**Table of lattice parameter c and volume per atom for crystals of space group P3m1**

Below are 6 crystals of space group P3m1 with their lattice parameter c and volume per atom. The values come from calculations with PBEsol+U, run in the unnamed code. Unlike the other values, the mean atomic mass follows directly from the formula.

```
crystal  mean atomic mass (u)  c (Å)  volume per atom (Å³)
ZnCdO2                   52.4   5.61                  13.9
SrCeO3                   55.1   5.97                  15.1
MgZnSe2                  61.9   6.71                  24.3
Zn2TeSe                  84.3   6.81                  25.3
Hg2TeSe                 151.9   7.32                  31.7
Pb2TeSe                 155.2   6.39                  38.6
```

A larger volume per atom goes with a larger lattice parameter c in most cases here. An exception is Pb2TeSe. It has a larger volume per atom than Zn2TeSe (38.6 Å³ and 25.3 Å³), yet a smaller lattice parameter c (6.39 Å and 6.81 Å). Hg2TeSe has the largest lattice parameter c in the table, 7.32 Å. ZnCdO2 has the smallest lattice parameter c, 5.61 Å. Averaged over the 3 crystals that contain tellurium, the lattice parameter c is 6.84 Å. For the others it is 6.10 Å.